### Computed Fermi velocity, lattice parameter a and density of states near the Fermi level of crystals of the WC type

For 11 crystals of the WC type, the Fermi velocity, lattice parameter a and density of states near the Fermi level were calculated with rSCAN in GPAW. The results are given below.

```
crystal,mean Fermi velocity (×10⁵ m/s),a (Å),DOS within 0.2 eV of the Fermi level (states/eV per atom)
PbBi,11.526,3.46,0.55
SiC,11.405,2.85,0.26
AlRu,7.097,2.88,0.46
RuSi,6.480,2.93,0.58
MoP,6.284,3.24,0.38
NbAl,5.289,2.93,0.58
ZrHf,3.866,3.22,0.76
CrC,3.758,2.69,0.30
CuRu,3.757,2.62,1.21
NbC,3.734,3.05,0.78
NbAs,3.335,3.42,0.19
```

At 3.46 Å, the lattice parameter a of PbBi is the largest in the set. The lattice parameter a of CuRu, 2.62 Å, is the smallest. Sorting by density of states near the Fermi level does not produce any recognizable order in the lattice parameter a. The 3 crystals that contain ruthenium have a mean lattice parameter a of 2.81 Å, against 3.11 Å for the others.